Calculations with LDA in the unnamed code give the band gaps of the 10 crystals of four elements listed here. All structures used here had previously been relaxed with PBE. Mean atomic masses are given for reference. They follow from the chemical formulas and are not results of the calculations.

| crystal | structure | band gap (eV) | mean atomic mass (u) |
|---|---|---|---|
| CaSnB2O6 | R-3 | 3.6 | 28 |
| MgSnB2O6 | R-3 | 3.5 | 26 |
| SrSnB2O6 | R-3 | 3.5 | 32 |
| Mg2ZnCdO4 | Amm2 | 1.4 | 36 |
| Mg2ZnGeO4 | Amm2 | 1.3 | 31 |
| Mg2ZnHgO4 | Amm2 | 0.6 | 47 |
| Mg2ZnCuO4 | Amm2 | 0.0 | 30 |
| TaWSiC | R3m | 0.0 | 101 |
| NiCu3Ag2Sn2 | R3m | 0.0 | 88 |
| MnCoPdPt | Pmmm | 0.0 | 104 |

Along MgSnB2O6 3.5 eV, CaSnB2O6 3.6 eV, SrSnB2O6 3.5 eV, one element changes down a single group, and the band gap goes up and down rather than in one direction. On the whole, the crystals whose band gap is larger are those whose mean atomic mass is lower. The trend does not hold everywhere. Compared with Mg2ZnCuO4, Mg2ZnCdO4 has a larger band gap (1.4 eV against 0.0 eV), but its mean atomic mass is higher (36 u against 30 u).